Calculations with rSCAN in VASP 6.6.1 gave the degree of spin polarisation near the Fermi level, density of states near the Fermi level and maximum atomic spin moment of the 7 crystals of space group R-3m listed here. The geometries used here came from an earlier relaxation with PBE. Unlike the other columns, the mean atomic mass was derived from the formula rather than calculated.

| crystal | degree of spin polarisation (%) | DOS within 0.2 eV of the Fermi level (states/eV per atom) | max. spin moment of an atom (μB) | mean atomic mass (u) |
|---|---|---|---|---|
| CoCu | 49 | 0.5 | 1.89 | 61.24 |
| CoAg | 53 | 0.5 | 2.01 | 83.40 |
| Ni4PdPt | 61 | 1.4 | 0.86 | 89.38 |
| Co3Pd | 70 | 0.9 | 2.00 | 70.80 |
| FeNi | 71 | 0.9 | 2.87 | 57.27 |
| Co4PdPt | 74 | 0.9 | 2.08 | 89.54 |
| CoPd | 76 | 1.1 | 2.11 | 82.68 |

Of the crystals listed, FeNi had the largest maximum atomic spin moment, 2.87 μB, and Ni4PdPt had the smallest maximum atomic spin moment, 0.86 μB. The table showed a tendency for crystals of higher degree of spin polarisation near the Fermi level to have a larger maximum atomic spin moment.

Compared with CoCu, Ni4PdPt had a higher degree of spin polarisation near the Fermi level, 61 % against 49 %, but a smaller maximum atomic spin moment, 0.86 μB against 1.89 μB, contrary to the tendency. Averaged over the 4 crystals that contain palladium, the maximum atomic spin moment was 1.76 μB, and over the rest 2.26 μB.